Point defects in crystals that contain tellurium: calculated change in volume per atom and distance to the site's neighbours

The table that follows reports the change in volume per atom and distance to the site's neighbours of 17 point defects in crystals that contain tellurium, each calculated with PET-MAD-S 1.6 in UPET 0.3.1.

| crystal | crystal structure | defect | change in volume (%) | mean distance to neighbours (Å) |
|---|---|---|---|---|
| GeSn2Te2Se | Cm | 25% I | 1.183 | 3.230 |
| Pb3TeSe2 | C2/m | Bi-doped, cell of 30 atoms | 1.230 | 3.179 |
| Sn4TeSe2S5 | Cm | As-doped, cell of 24 atoms | 1.599 | 2.789 |
| Ge4Te3S | Cm | 4.17% Ga | −0.130 | 2.676 |
| Zn4TeSeS2 | Pmm2 | 25% Cl, −3% biaxial strain in the (010) plane | 2.337 | 2.527 |
| Ge2SnTe2Se | Cm | Au-doped, cell of 24 atoms | 1.030 | 3.049 |
| Rb2TeBr6 | Fm-3m | Cs-doped, cell of 36 atoms | 0.624 | 3.883 |
| Pb2TeSe | R-3m | I-doped, cell of 28 atoms | 2.160 | 3.405 |
| ZnHgTeSe | R3m | 25% Au | −2.392 | 2.667 |
| ZnAu2SnTe4 | I-42m | Bi-doped, cell of 32 atoms | 1.156 | 3.000 |
| GaIn3GeTe5 | Imm2 | As-doped, cell of 30 atoms | −1.671 | 2.795 |
| Sn2TeSe | R-3m | 25% As | −1.959 | 2.968 |
| MgCd6Te6Se | Cm | 16.7% In | 1.424 | 2.799 |
| GaInTe2 | I4/mcm | 6.25% S | −1.210 | 2.310 |
| Zn2Cd4Te3Se3 | Cm | 12.5% Al | −1.272 | 2.512 |
| Te | P3_121 | 11.1% Ca | −5.138 | 3.164 |
| ZnCd2HgTe4 | I-4 | Ga-doped, cell of 32 atoms | −0.853 | 2.683 |

No clear connection between the change in volume per atom and the distance to the site's neighbours emerges from these values. The largest distance to the site's neighbours in the table belongs to Cs-doped Rb2TeBr6 (3.883 Å), and the smallest belongs to GaInTe2 with 6.25% S (2.310 Å).